Crystals that contain strontium: band gaps

I ran LDA calculations in Elk 10.4.9 for 20 crystals that contain strontium, and the table collects their band gaps. The crystal structures were relaxed with r2SCAN before these calculations. Mean atomic masses are not from the calculations but from the formulas.

| crystal | mean atomic mass (u) | band gap (eV) |
|---|---|---|
| SrB6 (Pm-3m) | 21.8 | 0.000 |
| SrH2 (fluorite) | 29.9 | 0.421 |
| SrHF (P4/nmm) | 35.9 | 2.416 |
| SrP6 (Pm-3m) | 39.1 | 0.000 |
| Sr2ScNbO6 (P4/mmm) | 40.9 | 0.754 |
| Sr2TiO4 (I4/mmm) | 41.0 | 1.940 |
| SrSi2 (P4_332) | 47.9 | 0.000 |
| SrO (P6_3/mmc) | 51.8 | 2.467 |
| SrO (rock salt) | 51.8 | 3.162 |
| SrCl2 (Pnnm) | 52.8 | 4.974 |
| SrCl2 (fluorite) | 52.8 | 4.853 |
| SrCl2 (rutile) | 52.8 | 4.872 |
| SrS (rock salt) | 59.8 | 2.297 |
| Sr2Ti2Sb2OF2 (I4/mmm) | 63.2 | 0.000 |
| BaSrHf2O6 (P4/mmm) | 67.8 | 3.564 |
| SrHfN2 (R-3m) | 73.5 | 0.153 |
| SrSe (rock salt) | 83.3 | 2.073 |
| Sr4Te3S (Pm-3m) | 95.7 | 1.767 |
| Sr2Au2AsP (P-6m2) | 112.5 | 0.000 |
| SrPb3 (Cu3Au type) | 177.3 | 0.000 |

Between mean atomic mass and band gap there is no clear pattern in this table. I would not tell SrO (P6_3/mmc) and SrCl2 (rutile) apart by mean atomic mass (51.8 u and 52.8 u), but their band gap values, 2.467 eV and 4.872 eV, differ clearly. Down the group, the band gap falls each time: SrO (rock salt) 3.162 eV, SrS 2.297 eV, SrSe 2.073 eV. Keep in mind that some of these crystals exist only on paper. Whether all of them can be made is not something these calculations show.